Computed transverse speed of sound, longitudinal speed of sound, band gap and Poisson's ratio of crystals of space group Imm2

For 8 crystals of space group Imm2, the table gives transverse speed of sound, longitudinal speed of sound, band gap and Poisson's ratio. The values come from LDA calculations run in GPAW.

```
crystal,transverse speed of sound (km/s),longitudinal speed of sound (km/s),band gap (eV),Poisson's ratio
In3Sb2P,2.123,3.93,0.000,0.294
MgZn2Se3,2.250,4.49,1.644,0.332
In3AsP2,2.493,4.62,0.259,0.294
AlCuPt,2.363,4.90,0.000,0.348
BaSrLi2P2,3.116,5.11,0.956,0.205
TaNbAs2,3.098,5.58,0.000,0.278
AlNiCu,2.779,5.94,0.000,0.360
Al3AsP2,3.950,7.09,1.319,0.275
```

As a rule, the entries with a higher transverse speed of sound are also those with a higher longitudinal speed of sound. Compare BaSrLi2P2 with AlNiCu. BaSrLi2P2 has the higher transverse speed of sound, 3.116 km/s against 2.779 km/s, and still its longitudinal speed of sound of 5.11 km/s is lower than the 5.94 km/s of AlNiCu. The transverse speed of sound is highest for Al3AsP2 and lowest for In3Sb2P, at 3.950 km/s and 2.123 km/s respectively.